We calculated the mean nearest-neighbour distance and lattice parameter c of 7 crystals of space group Pnma that contain germanium. The method was LDA, and the program was VASP 6.6.1. Unlike the other columns, the mean atomic mass is not computed. It is fixed by the composition.

| crystal | mean nearest-neighbour distance (Å) | mean atomic mass (u) | c (Å) |
|---|---|---|---|
| CaGeO3 | 1.9696 | 32.14 | 5.213 |
| NiGe | 2.3024 | 65.66 | 5.700 |
| PtGe | 2.4790 | 133.86 | 6.066 |
| PdGe | 2.4710 | 89.53 | 6.163 |
| TiNiGe | 2.4028 | 59.73 | 7.010 |
| GeTe | 2.9069 | 100.11 | 7.065 |
| Cu2Ge | 2.5228 | 66.57 | 8.022 |

The mean nearest-neighbour distance of GeTe is the largest in this set, at 2.9069 Å. At the other end, CaGeO3 has a mean nearest-neighbour distance of 1.9696 Å. Crystals with a larger mean nearest-neighbour distance tend to have a larger lattice parameter c. The trend is not strict. An example against the trend is PtGe. Its mean nearest-neighbour distance of 2.4790 Å exceeds the 2.4028 Å of TiNiGe. Its lattice parameter c of 6.066 Å is nonetheless smaller than that of TiNiGe, which is 7.010 Å. Consider NiGe 2.3024 Å, PdGe 2.4710 Å, PtGe 2.4790 Å. Here one element is replaced by the next one down its group, and the mean nearest-neighbour distance increases every time.